Mean nearest-neighbour distance, density of states near the Fermi level and density for a set of crystals that contain carbon

The following table gathers calculated mean nearest-neighbour distance, density of states near the Fermi level and density for 16 crystals that contain carbon. The calculations were performed in Quantum ESPRESSO at the PBEsol level. The mean atomic mass is not a result of the calculations but follows directly from the chemical formula.

| crystal | structure | mean nearest-neighbour distance (Å) | DOS within 0.2 eV of the Fermi level (states/eV per atom) | density (g/cm³) | mean atomic mass (u) |
|---|---|---|---|---|---|
| Hf3C2N | Immm | 2.2806 | 0.18 | 13.3 | 96 |
| ZrTiW3C5 | R3m | 2.1762 | 0.43 | 11.7 | 75 |
| ZrHf2CN | R3m | 2.2266 | 0.72 | 11.0 | 95 |
| TaVC2 | P4/mmm | 2.1482 | 0.49 | 10.6 | 64 |
| Zr2Hf2C3N | R-3m | 2.2902 | 0.15 | 10.0 | 74 |
| HfTiC2 | Pmmn | 2.1943 | 0.15 | 9.3 | 63 |
| NbRu2CN2 | Pm | 1.9665 | 0.70 | 8.7 | 56 |
| Nb2SnC | P6_3/mmc | 2.3789 | 0.42 | 8.5 | 79 |
| Nb4CN3 | Cmmm | 2.1745 | 0.41 | 8.3 | 53 |
| ZrNb4C2N3 | R3m | 2.2015 | 0.40 | 8.0 | 53 |
| Cu6SeC | P-6m2 | 2.1570 | 0.21 | 7.9 | 59 |
| HfTi4CN4 | R3m | 2.1340 | 0.36 | 7.4 | 44 |
| V2CN | P4/mmm | 2.0457 | 0.63 | 6.2 | 32 |
| Si4Ge2PbC3 | I-4m2 | 2.0777 | 0.12 | 5.3 | 50 |
| V2AlC | R3m | 2.1756 | 0.53 | 5.0 | 35 |
| Si7C | R3 | 2.0772 | 0.14 | 2.8 | 26 |

A higher mean atomic mass tends to accompany a larger mean nearest-neighbour distance in this table. Compare NbRu2CN2 with V2AlC: the mean atomic mass is higher for NbRu2CN2 (56 u, against 35 u), whereas the mean nearest-neighbour distance is smaller (1.9665 Å, against 2.1756 Å). The mean nearest-neighbour distance is largest for Nb2SnC, with 2.3789 Å, and smallest for NbRu2CN2, with 1.9665 Å.